# Calculated effective electron mass and band gap of crystals that contain hafnium

For this exercise, 8 crystals that contain hafnium were calculated with PBE in CP2K, and the table gives their effective electron mass and band gap. The atomic positions and cell shapes come from an earlier relaxation with PBEsol. No calculation is needed for the mean atomic mass, which is determined by the formula alone.

```
crystal,structure,mean atomic mass (u),electron mass (mₑ),band gap (eV)
Hf3GeO8,Amm2,61.34,0.625,2.50
CsLuHf2O6,Pmm2,76.09,0.484,4.21
LiHf2InO6,Pmm2,57.47,0.553,2.20
KLaZrHfO6,F-43m,54.37,0.458,2.90
HfZn4SiO8,I-4,42.58,0.341,2.50
Hf2NiPtGe2,R3m,126.00,0.807,0.82
HfSi2GeO8,I-4m2,36.27,0.376,1.49
KScHf2O6,Pmm2,53.70,2.418,3.00
```

The largest band gap in the table is that of CsLuHf2O6, at 4.21 eV. At the other end stands Hf2NiPtGe2, with 0.82 eV. If we sort the crystals by effective electron mass, the band gap goes up and down without a clear pattern.